# The density of states near the Fermi level and work function of films with (10-10) faces

SIESTA 5.4.2 was used to compute the density of states near the Fermi level and work function of 10 films with (10-10) faces with RPBE. The table collects the results. The structures themselves were not relaxed here. That was done before, with PBE.

| crystal | crystal structure | film | DOS within 0.2 eV of the Fermi level (states/eV per atom) | work function (eV) |
|---|---|---|---|---|
| HfNi2Sb(10-10) | P6_3/mmc | 11.0 Å | 0.65 | 3.18 |
| Hf2CrN3(10-10) | P-3m1 | 8.2 Å | 0.35 | 3.24 |
| TaNb5N6(10-10) | P-62m | 13.3 Å | 0.40 | 3.47 |
| HfTa2O6(10-10) | P-3m1 | 9.4 Å | 0.40 | 3.72 |
| Al(10-10) | – | 7 Å, Al at the surface | 0.44 | 3.92 |
| NbReSi(10-10) | P-62m | 17.8 Å | 0.57 | 4.03 |
| Co3Mo(10-10) | P6_3/mmc | 13.3 Å | 0.82 | 4.06 |
| Mn3CdTe4(10-10) | P-3m1 | 3.7 Å | 0.47 | 4.34 |
| Ru(10-10) | hcp | 14.1 Å | 1.30 | 4.35 |
| CoCu(10-10) | P-3m1 | 4.4 Å | 0.88 | 4.48 |

There is a clear trend. A higher density of states near the Fermi level tends to come with a larger work function. A few crystals may break it. HfNi2Sb(10-10) and HfTa2O6(10-10) go against the trend. The density of states near the Fermi level is 0.65 states/eV per atom for HfNi2Sb(10-10) and 0.40 states/eV per atom for HfTa2O6(10-10). But the work function is 3.18 eV for HfNi2Sb(10-10) and 3.72 eV for HfTa2O6(10-10), so it is smaller for HfNi2Sb(10-10). At the top for work function stands CoCu(10-10), with 4.48 eV. At the bottom stands HfNi2Sb(10-10), with 3.18 eV. Split the table in two. The 3 crystals that contain hafnium average 3.38 eV in work function, the rest 4.09 eV.